Summary of maximum atomic spin moment, work function and mean nearest-neighbour distance across single layers that contain bromine

Below are 8 single layers that contain bromine with their maximum atomic spin moment, work function and mean nearest-neighbour distance. All values were calculated with PBE in SIESTA.

```
crystal     max. spin moment of an atom (μB)  work function (eV)  mean nearest-neighbour distance (Å)
CoPd5Br2                                 2.3                5.20                                2.700
MnFeBr4                                  4.5                5.26                                2.665
FeBr2                                    3.6                5.13                                2.635
TiBr3                                    1.0                4.80                                2.565
FeBrCl                                   3.6                5.24                                2.530
RuBr3                                    0.8                5.30                                2.526
Cr3CoS4Br4                               2.8                5.71                                2.382
CrCo3S4Br4                               2.7                5.68                                2.329
```

The maximum atomic spin moment and the mean nearest-neighbour distance seem to vary quite independently of each other in these crystals. MnFeBr4 has the largest maximum atomic spin moment in the table, at 4.5 μB, and RuBr3 the smallest, at 0.8 μB. The mean maximum atomic spin moment is 3.9 μB for the 3 crystals that contain iron and 1.9 μB for all the others.